Calculations with PBE in GPAW 26.7.0 were carried out for 10 films with (100) faces that contain aluminium. The table lists the resulting mean nearest-neighbour distance, surface energy and work function.

| crystal | crystal structure | film | mean nearest-neighbour distance (Å) | surface energy (J/m²) | work function (eV) |
|---|---|---|---|---|---|
| Al4CuIr(100) | I422 | 6.1 Å | 2.4768 | 1.5 | 4.332 |
| Al4CuRu(100) | I422 | 6.0 Å | 2.5145 | 1.6 | 4.269 |
| Al4CuPt(100) | I422 | 9.2 Å | 2.5197 | 1.3 | 4.157 |
| TiAl4Cu(100) | P4/nmm | 6.0 Å | 2.5319 | 1.1 | 4.279 |
| Mn2Al5(100) | P4/mbm | 4.4 Å | 2.5503 | 1.6 | 4.143 |
| VAl3(100) | I4/mmm | 3.8 Å | 2.6589 | 1.9 | 4.381 |
| TaAl3(100) | I4/mmm | 5.8 Å | 2.7256 | 2.0 | 4.381 |
| AlSb(100) | I-4m2 | 13.7 Å | 2.7975 | 0.4 | 4.110 |
| ZrAl3(100) | I4/mmm | 6.0 Å | 2.8424 | 1.7 | 4.276 |
| BaAl4(100) | I4/mmm | 6.9 Å | 2.8758 | 0.8 | 3.625 |

Crystals with a larger work function generally had a higher surface energy as well. Against the tendency, TiAl4Cu(100) shows a larger work function than Mn2Al5(100) (4.279 eV vs. 4.143 eV), while its surface energy is lower (1.1 J/m² vs. 1.6 J/m²). TaAl3(100) came out with the highest surface energy, 2.0 J/m². At the other end, AlSb(100) gave 0.4 J/m².